# Calculated electron affinity, ionisation energy and minimum direct gap of films with (11-20) faces

The table below lists the electron affinity, ionisation energy and minimum direct gap of 16 films with (11-20) faces. All values were calculated with PBEsol in VASP 6.6.1.

| crystal | crystal structure | film | electron affinity (eV) | ionisation energy (eV) | minimum direct gap (eV) |
|---|---|---|---|---|---|
| ZnSnN2(11-20) | P3m1 | 3.4 Å | 4.6 | 5.50 | 1.051 |
| InBP2(11-20) | P3m1 | 3.6 Å | 4.5 | 5.29 | 0.834 |
| ZnCd3Se2S2(11-20) | R3m | 10.3 Å | 4.3 | 5.80 | 1.482 |
| MgSiAs2(11-20) | – | 10 Å, As at the surface | 4.3 | 4.73 | 0.416 |
| Ag2IBr(11-20) | R3m | 8.9 Å | 4.2 | 5.89 | 1.702 |
| Zn2CdSe2S(11-20) | P3m1 | 10.1 Å | 4.1 | 5.76 | 1.677 |
| Zn7Al7Sb2P5S7(11-20) | – | 13 Å, Sb at the surface | 4.0 | 5.49 | 1.649 |
| Pb5TeSeS3(11-20) | R3m | 6.4 Å | 4.0 | 4.55 | 0.770 |
| AlGaBi2(11-20) | P3m1 | 11.2 Å | 4.0 | 4.38 | 0.423 |
| GaIn2Sb3(11-20) | P3m1 | 4.5 Å | 3.8 | 4.84 | 1.278 |
| MgZnSe2(11-20) | P3m1 | 10.2 Å | 3.7 | 5.96 | 2.263 |
| Sn2PbS3(11-20) | P-3m1 | 8.2 Å | 3.6 | 4.44 | 0.992 |
| CaAlAs(11-20) | P3m1 | 4.0 Å | 3.2 | 3.80 | 0.799 |
| Sc2AlGaN4(11-20) | P3m1 | 8.3 Å | 2.3 | 4.43 | 2.110 |
| Sr2SO(11-20) | R-3m | 5.9 Å | 2.3 | 3.88 | 1.563 |
| Sr2PH(11-20) | P3m1 | 6.6 Å | 2.2 | 3.20 | 1.070 |

Broadly speaking, the ionisation energy increases with the electron affinity in this set, so that a larger electron affinity generally means a higher ionisation energy. Not every crystal fits this picture. For MgSiAs2(11-20) the electron affinity is 4.3 eV, which is larger than the 3.7 eV of MgZnSe2(11-20), but for MgZnSe2(11-20) the ionisation energy is 5.96 eV, and that of MgSiAs2(11-20), 4.73 eV, is lower. Of the crystals in the table, ZnSnN2(11-20) has the largest electron affinity, 4.6 eV, and Sr2PH(11-20) has the smallest, 2.2 eV.